This table covers 12 crystals that contain magnesium. It shows the mean nearest-neighbour distance, band gap and minimum optical phonon frequency of each. The values were computed with PBEsol, using the unnamed plane-wave code.

| crystal | mean nearest-neighbour distance (Å) | band gap (eV) | min. optical phonon at Γ (cm⁻¹) |
|---|---|---|---|
| Mg3ZnO4 (Cmmm) | 2.103 | 3.3 | 152 |
| LiMg2InS4 (I-42m) | 2.436 | 2.7 | 100 |
| MgZn2 (cubic Laves) | 2.712 | 0.0 | 81 |
| BaMgGa (P4/nmm) | 3.072 | 0.0 | 67 |
| Mg3BiSb (P3m1) | 2.912 | 0.0 | 65 |
| Mg2AlCuSe4 (I-42m) | 2.447 | 1.4 | 62 |
| Mg2ZnCd2S5 (Imm2) | 2.428 | 1.9 | 43 |
| SrMg2F6 (P-3m1) | 2.112 | 6.0 | 32 |
| Mg2Cd2TeSe3 (R3m) | 2.611 | 0.8 | 27 |
| Mg2Cd4SeS5 (P3m1) | 2.497 | 0.9 | 25 |
| MgTiF6 (R-3) | 1.881 | 4.7 | 14 |
| Mg3ZrHf2O9 (P4/mmm) | 2.192 | 0.7 | -255 |

The band gap mostly falls as the mean nearest-neighbour distance grows. A few crystals may break this pattern. An exception: Mg2AlCuSe4 has a mean nearest-neighbour distance of 2.447 Å, above the 2.192 Å of Mg3ZrHf2O9. Its band gap, 1.4 eV, is larger than the 0.7 eV of Mg3ZrHf2O9.

The table lists imaginary phonon frequencies as negative numbers. Any imaginary frequency means the structure is unstable as given.